# Table of maximum atomic spin moment and maximum gap near the Fermi level for point defects in crystals that contain lithium

Below you find the maximum atomic spin moment and maximum gap near the Fermi level for 8 point defects in crystals that contain lithium. The numbers are calculated values. We used PBEsol in VASP 6.6.1. The crystal structures were relaxed beforehand with a different method, PBE.

| crystal | crystal structure | defect | max. spin moment of an atom (μB) | max. gap near the Fermi level (eV) |
|---|---|---|---|---|
| LiCl | rock salt | Cl vacancy, cell of 53 atoms | 0.018 | 3.95 |
| Li6MoGeO8 | P2 | 6.25% F | 0.748 | 1.62 |
| Li2MgMn3O8 | R-3m | Li vacancy, cell of 27 atoms | 2.738 | 0.69 |
| Li2PdO2 | Immm | N-doped, cell of 45 atoms | 0.340 | 0.48 |
| LiI | wurtzite | Te-doped, cell of 36 atoms | 0.399 | 3.09 |
| LiTaO3 | R3c | Li-on-Ta antisite, cell of 40 atoms | 0.002 | 3.41 |
| LiInSnO4 | Pmc2_1 | Li vacancy, cell of 27 atoms | 0.413 | 1.58 |
| LiMgH3 | R3c | Mg vacancy, cell of 69 atoms | 0.109 | 3.51 |

The maximum atomic spin moment spans a range from 0.002 μB for the Li-on-Ta antisite in LiTaO3 to 2.738 μB for the Li vacancy in Li2MgMn3O8. Crystals with a larger maximum atomic spin moment tend to have a smaller maximum gap near the Fermi level. The tendency does not always hold. For Li6MoGeO8 with 6.25% F the maximum atomic spin moment is 0.748 μB, for N-doped Li2PdO2 it is 0.340 μB. The maximum gap near the Fermi level of Li6MoGeO8 with 6.25% F is 1.62 eV, which is larger than the 0.48 eV of N-doped Li2PdO2.